Here are 11 crystals of space group R3m with their maximum atomic spin moment, volume per atom and formation energy. The values come from PBEsol calculations run in the unnamed code. Mean atomic mass is listed for reference. It follows from the formula. One caveat: these calculations say nothing about whether every crystal here can be made, and some are known only on paper.

| crystal | max. spin moment of an atom (μB) | mean atomic mass (u) | volume per atom (Å³) | formation energy (eV/atom) |
|---|---|---|---|---|
| Fe3PO7 | 3.7 | 28 | 11.8 | −1.4760 |
| TiZnNi3SiO8 | 1.5 | 32 | 9.8 | −1.7190 |
| TiZn3NiSiO8 | 1.5 | 33 | 10.0 | −1.9387 |
| GaInCuO4 | 0.6 | 45 | 11.5 | −1.3760 |
| BiFeO3 | 2.5 | 63 | 11.7 | −1.2039 |
| Nb2Co7Mo4 | 0.6 | 76 | 12.6 | −0.1281 |
| Co3Cu3Sn2 | 1.4 | 76 | 13.0 | 0.1022 |
| Co2RhRu2 | 1.4 | 85 | 12.3 | 0.1564 |
| Ta3AlCo8 | 0.3 | 87 | 12.0 | −0.2744 |
| Ni3Ag4Rh | 0.6 | 89 | 14.0 | 0.2382 |
| MnHgSeS | 2.5 | 92 | 20.2 | −0.3821 |

As a rule, though with exceptions, the mean atomic mass is higher where the volume per atom is larger. This does not hold for Co3Cu3Sn2 and Ta3AlCo8, though: the volume per atom of Co3Cu3Sn2 is larger (13.0 Å³ compared with 12.0 Å³), yet its mean atomic mass is lower than that of Ta3AlCo8 (76 u compared with 87 u). Fe3PO7 and BiFeO3 have nearly the same volume per atom (11.8 Å³ and 11.7 Å³) but clearly different values of mean atomic mass: 28 u and 63 u. Splitting the table: 5 crystals contain oxygen, and their mean volume per atom is 11.0 Å³, against 14.0 Å³ for the remaining ones. MnHgSeS has the largest volume per atom in the table at 20.2 Å³, and TiZnNi3SiO8 the smallest at 9.8 Å³.